The following table gives calculated gap between filled and empty levels, defect formation energy, maximum shift of a host atom and outward shift of the neighbours for 12 point defects in crystals that contain selenium. The calculations used PBE and were carried out in GPAW.

```
crystal,crystal structure,defect,gap between filled and empty levels (eV),defect formation energy (eV),max. shift of a host atom (Å),mean outward shift of neighbours (Å)
TeSe5,P1,"Se vacancy (site 1 of 5), cell of 29 atoms",0.00,1.17,0.26,-0.150
Zn2SeS,P-4m2,"Se vacancy, −1% biaxial strain in the (001) plane, cell of 31 atoms",1.71,3.26,0.70,-0.149
Cu2ZnSnSe4,I-4,"Cu vacancy (site 1 of 2), cell of 31 atoms",0.00,0.50,0.11,-0.095
As4Se3S3,–,"S vacancy (site 2 of 3), sheet, cell of 29 atoms",0.66,1.02,0.44,-0.086
Cd4Hg2Se5S,P3m1,"Se-on-Hg antisite (next to 1 S and 3 Se), cell of 36 atoms",0.11,1.59,0.44,-0.004
HfSiSe,P4/nmm,"Si vacancy, cell of 23 atoms",0.00,2.26,0.06,-0.003
HfSeS,–,"Se-on-S antisite, sheet, cell of 36 atoms",0.67,0.35,0.02,0.015
KNaLi2Se2,P4mm,"K-on-Na antisite, cell of 24 atoms",2.27,-0.20,0.09,0.024
GaCuSeS,I2_12_12_1,"Se vacancy, cell of 31 atoms",0.49,2.30,0.57,0.027
GeSb2Te2Se2,–,"Te-on-Se antisite (3-fold site), sheet, cell of 28 atoms",0.35,0.11,0.08,0.072
Al2SeS,Pmn2_1,"Se-on-S antisite, cell of 32 atoms",1.76,0.42,0.11,0.085
Ge2SeS,–,"Ge vacancy (next to 2 S and 1 Se), sheet, cell of 31 atoms",0.00,1.07,0.35,0.317
```

Sorting by defect formation energy and by maximum shift of a host atom gives broadly similar orders, since crystals with a higher defect formation energy tend to have a larger maximum shift of a host atom. A counterexample: the Si vacancy in HfSiSe (defect formation energy 2.26 eV, maximum shift of a host atom 0.06 Å) and the S vacancy in As4Se3S3 (defect formation energy 1.02 eV, maximum shift of a host atom 0.44 Å). The defect formation energy of the Si vacancy in HfSiSe is higher, yet its maximum shift of a host atom is smaller.

The largest maximum shift of a host atom in the table belongs to the Se vacancy in Zn2SeS, and the smallest maximum shift of a host atom belongs to the Se-on-S antisite in HfSeS. With almost equal defect formation energy, 2.26 eV for the Si vacancy in HfSiSe and 2.30 eV for the Se vacancy in GaCuSeS, the two crystals still differ clearly in maximum shift of a host atom, at 0.06 Å and 0.57 Å. The defect energies are for neutral defects, with atoms exchanged against the pure elements.